### Table of Young's modulus, minimum optical phonon frequency and bulk modulus for crystals of space group C2/m

For 10 crystals of space group C2/m, the Young's modulus, minimum optical phonon frequency and bulk modulus were computed with PBE, using SIESTA 5.4.2. The results are given in the table.

```
crystal,Young's modulus (GPa),min. optical phonon at Γ (cm⁻¹),bulk modulus (GPa)
Na4PtRuSb4,35,38.1,30.31
InCdS2Br,45,36.5,37.06
Ni2Cu3,164,163.3,167.33
LiAg3I4,32,28.1,30.96
Ba2LaNbO6,115,60.0,119.03
Na6ZnCd2,17,24.5,16.70
CdPbTe2,58,40.4,45.75
Sr2HfSnO6,193,69.8,147.47
LiAg3Cl4,25,39.0,38.81
Al2CuAg2,71,94.0,100.15
```

The minimum optical phonon frequency is highest for Ni2Cu3 (163.3 cm⁻¹) and lowest for Na6ZnCd2 (24.5 cm⁻¹). The minimum optical phonon frequency and the bulk modulus tend to go together in this table: a higher minimum optical phonon frequency usually comes with a higher bulk modulus. Na4PtRuSb4 and InCdS2Br go against this trend. Na4PtRuSb4 has the higher minimum optical phonon frequency of the two (38.1 cm⁻¹ against 36.5 cm⁻¹), yet its bulk modulus (30.31 GPa) is lower than that of InCdS2Br (37.06 GPa). If we separate out the 3 crystals that contain cadmium, their mean minimum optical phonon frequency comes to 33.8 cm⁻¹, against 70.3 cm⁻¹ for the rest.